# Crystals of four elements compared by density and mean nearest-neighbour distance

For 14 crystals of four elements, we calculated the density and mean nearest-neighbour distance with PBEsol, using VASP 6.6.1. The results are collected in the table that follows. The mean atomic mass was not computed in the calculations but derived from the formula.

| crystal | density (g/cm³) | mean nearest-neighbour distance (Å) | mean atomic mass (u) |
|---|---|---|---|
| CuAgPdSn (Pm) | 10.4 | 2.73 | 99.1 |
| Al4Ni3Cu2Ir (P3m1) | 7.4 | 2.39 | 60.3 |
| AlGa4P4N (R3m) | 4.1 | 2.22 | 44.4 |
| Rb2KAlF6 (Fm-3m) | 3.6 | 2.14 | 35.1 |
| CrW2CN2 (Amm2) | 13.4 | 2.12 | 76.6 |
| Mn2Ni3Pd2Pt (Pmm2) | 11.4 | 2.56 | 86.7 |
| ZrHfMo2N4 (Cm) | 10.1 | 2.17 | 64.7 |
| TiTaNb2Co8 (R3m) | 10.2 | 2.45 | 73.8 |
| Al5Ga3Sb4As4 (Cm) | 4.4 | 2.52 | 70.7 |
| ZnIn3Se3S (Pm-3m) | 6.3 | 2.81 | 84.9 |
| HfTi2SiO8 (C222) | 5.3 | 1.87 | 35.9 |
| MgTiAs2S6 (R3) | 3.3 | 2.37 | 41.4 |
| HfTaRu4Si4 (P4/mmm) | 9.8 | 2.45 | 87.6 |
| KScNb2O6 (Amm2) | 4.7 | 2.07 | 36.6 |

As a rule of thumb, the mean nearest-neighbour distance follows the mean atomic mass here. A crystal whose mean atomic mass is higher mostly has a mean nearest-neighbour distance that is larger. One exception is CrW2CN2. Its mean atomic mass of 76.6 u is higher than the 60.3 u of Al4Ni3Cu2Ir, but its mean nearest-neighbour distance, at 2.12 Å, is smaller than that of Al4Ni3Cu2Ir, at 2.39 Å. A further exception appears with ZrHfMo2N4 and MgTiAs2S6. The mean atomic mass of ZrHfMo2N4 is higher, at 64.7 u compared with 41.4 u for MgTiAs2S6, but its mean nearest-neighbour distance, 2.17 Å, is smaller than that of MgTiAs2S6, which is 2.37 Å. Of all the crystals in the table, ZnIn3Se3S has the largest mean nearest-neighbour distance, at 2.81 Å, and HfTi2SiO8 has the smallest, at 1.87 Å.